**Point defects in crystals that contain magnesium: substitution energy and maximum gap near the Fermi level**

This table collects substitution energy and maximum gap near the Fermi level for 12 point defects in crystals that contain magnesium, each calculated with PBEsol in Quantum ESPRESSO 7.5.

| crystal | crystal structure | defect | substitution energy (eV) | max. gap near the Fermi level (eV) |
|---|---|---|---|---|
| Mg2ZnCdO4 | Amm2 | Al-doped, cell of 32 atoms | -3.0 | 1.33 |
| MgZn4CdO6 | Cm | Mn-doped, cell of 24 atoms | 0.4 | 0.35 |
| Mg3ZnO4 | Pmm2 | F-doped, cell of 32 atoms | 0.8 | 1.70 |
| Mg3Te2Se | Imm2 | Li-doped, cell of 30 atoms | 1.2 | 1.90 |
| MgCo2S4 | spinel | P-doped, cell of 28 atoms | 1.3 | 0.26 |
| MgZnS2 | P-4m2 | Cl-doped, +1.5% biaxial strain in the (001) plane, cell of 32 atoms | 1.4 | 2.39 |
| Mg4ZnO5 | R-3m | F-doped, cell of 40 atoms | 1.4 | 2.77 |
| MgZnO2 | Amm2 | B-doped, cell of 24 atoms | 1.5 | 1.06 |
| MgCdSeS | R3m | As-doped, cell of 28 atoms | 2.6 | 0.97 |
| Mg2Zn2Se3S | P3m1 | N-doped, cell of 32 atoms | 3.1 | 1.80 |
| MgScGaO4 | R3m | In-doped, cell of 28 atoms | 4.2 | 2.71 |
| Y2MgS4 | spinel | Pb-doped, cell of 28 atoms | 5.1 | 0.94 |

The maximum gap near the Fermi level and the substitution energy of these crystals vary independently, as far as the table shows. The largest maximum gap near the Fermi level in the table belongs to F-doped Mg4ZnO5, at 2.77 eV, and the smallest to P-doped MgCo2S4, at 0.26 eV. The 3 crystals that contain cadmium have a mean maximum gap near the Fermi level of 0.88 eV, the others one of 1.73 eV.

The defects are neutral, and their energies are for atoms exchanged with the pure elements.